The table lists density and mean nearest-neighbour distance for 11 crystals of space group Amm2, calculated with PBE in SIESTA 5.4.2. The mean atomic mass in the table comes from the formula of each crystal rather than from the calculations.

```
crystal	density (g/cm³)	mean nearest-neighbour distance (Å)	mean atomic mass (u)
RbAl3C5	1.9	1.808	25
CuAuO4	7.8	1.978	54
RbKNb2O6	4.9	2.108	41
BaCaNb2O6	5.6	2.167	46
BaZr2PbO6	6.9	2.189	62
Hf3Nb5C5N3	9.9	2.233	69
Ga4SbP3	4.4	2.433	62
Al4SbP3	2.9	2.434	40
In4SbP3	4.8	2.628	84
RuW	15.7	2.688	142
Ru2W3Mo	15.2	2.721	142
```

- As a rule, though not without exceptions, the mean atomic mass is higher for crystals whose density is higher.
- The tendency does not hold for CuAuO4 and In4SbP3. Although the density of CuAuO4 is higher (7.8 g/cm³ compared with 4.8 g/cm³), its mean atomic mass of 54 u is lower than the 84 u of In4SbP3.
- Density equals mean atomic mass over volume per atom. The atoms of In4SbP3 are heavier than those of CuAuO4, but they also take up more room, 29.14 Å³ compared with 11.51 Å³, and this is what makes In4SbP3 the less dense crystal.

With PBE, calculated volumes tend to be slightly larger than measured, which makes the densities slightly too low. It should be kept in mind that these calculations say nothing about whether each crystal can actually be made. Some of them are known only on paper.